## Summary of net spin moments per atom for crystals that contain hafnium

For 8 crystals that contain hafnium, the net spin moments per atom were calculated with LDA, using SIESTA, and are summarised in the table. Relaxation of the structures had been carried out beforehand with PBEsol. The column of mean atomic mass is derived from the chemical formula alone.

```
crystal,structure,mean atomic mass (u),net moment per atom (μB)
HfNbV2O8,P2,41.77,0.25
Hf2TiNbO8,P-42m,52.15,0.00
Hf2CrN3,C2/c,75.17,0.33
BaHfCoO4,I4mm,62.68,0.21
Hf2TiVN4,Cmmm,63.98,0.09
Hf2NbVO8,Cmm2,52.40,0.17
HfNbMo2O8,P2,49.27,0.34
Hf2CrN3,Immm,75.17,0.35
```

The largest net spin moment per atom in the table is found for Hf2CrN3 (Immm) (0.35 μB), the smallest for Hf2TiNbO8 (0.00 μB). For the crystals listed, the net spin moment per atom shows no clear dependence on the mean atomic mass. Although the mean atomic mass is almost equal for Hf2TiNbO8 and Hf2NbVO8 (52.15 u against 52.40 u), the net spin moment per atom differs clearly, at 0.00 μB and 0.17 μB.